### Table of density, mean nearest-neighbour distance and minimum direct gap for crystals of space group P-3m1

I ran r2SCAN+rVV10 calculations in VASP for 19 crystals of space group P-3m1. The table gives their density, mean nearest-neighbour distance and minimum direct gap.

```
crystal	density (g/cm³)	mean nearest-neighbour distance (Å)	minimum direct gap (eV)
BSe	4.5	1.888	3.292
LaScAl2O6	4.7	1.928	4.235
K2Al2Sb2O7	3.7	1.948	3.940
GeSnO4	5.9	2.013	2.706
BeS	2.2	2.086	5.181
K2PtC2	4.2	2.092	1.053
Sc2Ge2O5	4.5	2.195	1.100
In2Ge2O5	6.3	2.237	0.605
Sc2CCl2	3.2	2.435	1.422
PtSnS4	5.8	2.479	1.765
ZrSnS4	4.1	2.569	1.925
WTeSe	9.3	2.605	1.375
ZrHfSe2S2	5.7	2.616	1.033
TiSn2Se4S2	5.1	2.619	0.379
PtSn3Se8	6.5	2.665	1.230
Sb2S3	4.6	2.705	0.605
Ge2Bi2Se5	6.8	2.827	0.598
MgPb2SeS2	6.7	2.845	1.179
BaCd2As2	6.2	2.855	0.728
```

The largest mean nearest-neighbour distance belongs to BaCd2As2, with 2.855 Å. The smallest belongs to BSe, with 1.888 Å. Mean nearest-neighbour distance and minimum direct gap mostly move in opposite directions. Where the mean nearest-neighbour distance is larger, the minimum direct gap is usually smaller. PtSn3Se8 is one case that doesn't fit. Its mean nearest-neighbour distance of 2.665 Å is larger than the 2.237 Å of In2Ge2O5. Its minimum direct gap of 1.230 eV is larger than the 0.605 eV of In2Ge2O5. ZrSnS4 and K2PtC2 also go against the tendency. With 2.569 Å against 2.092 Å, ZrSnS4 has the larger mean nearest-neighbour distance. Its minimum direct gap of 1.925 eV is still larger than the 1.053 eV of K2PtC2.